The formation energy and shear modulus of crystals of four elements

Below you will find 12 crystals of four elements. Their formation energy and shear modulus were calculated with MACE-MPA-0, and MACE was the program used. The mean atomic mass in the table is not a calculated result. It follows directly from the chemical formula.

| crystal | formation energy (eV/atom) | mean atomic mass (u) | shear modulus (GPa) |
|---|---|---|---|
| Al2GaInS6 (P-3m1) | -0.70 | 43 | 32 |
| SrCaHf2O6 (Fm-3m) | -3.46 | 58 | 94 |
| NaLiCu2O4 (P-1) | -1.16 | 28 | 36 |
| Al4Ga3InO12 (R3) | -2.51 | 31 | 105 |
| Na8TiSn3O12 (C2) | -2.02 | 32 | 52 |
| TaInSeS (Pmc2_1) | -0.77 | 102 | 21 |
| Na7AgB4O10 (P1) | -2.09 | 21 | 21 |
| Hf2GeSnO8 (Immm) | -2.71 | 56 | 94 |
| In5Sb3AsP (R3m) | -0.13 | 105 | 18 |
| Zr2HfTiN4 (P4mm) | -1.74 | 58 | 129 |
| SiGePbC (I2_12_12_1) | 0.46 | 80 | 21 |
| GaCuBS4 (I-4) | -0.39 | 39 | 28 |

The highest shear modulus belongs to Zr2HfTiN4, at 129 GPa. At the other end sits In5Sb3AsP, whose shear modulus of 18 GPa is the lowest in the table. As a general pattern, the shear modulus tends to be lower where the formation energy is higher. Some crystals may not follow it. Exceptions do occur, such as Al2GaInS6 compared with Na7AgB4O10. With -0.70 eV/atom against -2.09 eV/atom, Al2GaInS6 has the higher formation energy, but its shear modulus (32 GPa) is higher than that of Na7AgB4O10 (21 GPa). Likewise, comparing Zr2HfTiN4 and SrCaHf2O6 shows that the tendency does not always hold. The formation energy is higher for Zr2HfTiN4 (-1.74 eV/atom) than for SrCaHf2O6 (-3.46 eV/atom), but the shear modulus is higher for Zr2HfTiN4 (129 GPa) than for SrCaHf2O6 (94 GPa). The 3 crystals that contain hafnium have a mean shear modulus of 106 GPa. For the others, the mean is 37 GPa.